Table: formation energy, basal-plane lattice thermal conductivity at 300 K and maximum zone-centre phonon frequency without LO shift of crystals that contain indium

You'll find 6 crystals that contain indium listed below together with their formation energy, basal-plane lattice thermal conductivity at 300 K and maximum zone-centre phonon frequency without LO shift, each calculated with PBEsol using the unnamed plane-wave code.

<table>
<tr><th>crystal</th><th>structure</th><th>formation energy (eV/atom)</th><th>basal-plane lattice thermal conductivity at 300 K (W/(m K))</th><th>max. phonon at Γ, no LO shift (cm⁻¹)</th></tr>
<tr><td>Al2GaIn2Sb5</td><td>R3m</td><td>-0.08</td><td>12</td><td>315.6</td></tr>
<tr><td>In2CuAgTe4</td><td>I-4</td><td>-0.22</td><td>4</td><td>172.3</td></tr>
<tr><td>AlGa2InP4</td><td>P3m1</td><td>-0.37</td><td>40</td><td>441.1</td></tr>
<tr><td>GaIn2N3</td><td>I-4m2</td><td>-0.14</td><td>80</td><td>608.0</td></tr>
<tr><td>AlIn3As2P2</td><td>R3m</td><td>-0.26</td><td>21</td><td>420.8</td></tr>
<tr><td>Al2In3As5</td><td>R3m</td><td>-0.27</td><td>17</td><td>358.0</td></tr>
</table>

- The order by basal-plane lattice thermal conductivity at 300 K and the order by maximum zone-centre phonon frequency without LO shift are identical here, crystal for crystal.
- Of all the crystals here, GaIn2N3 has the highest maximum zone-centre phonon frequency without LO shift (608.0 cm⁻¹) and In2CuAgTe4 the lowest (172.3 cm⁻¹).
- The mean maximum zone-centre phonon frequency without LO shift is 454.9 cm⁻¹ for the 3 crystals that contain gallium and 317.0 cm⁻¹ for all the others.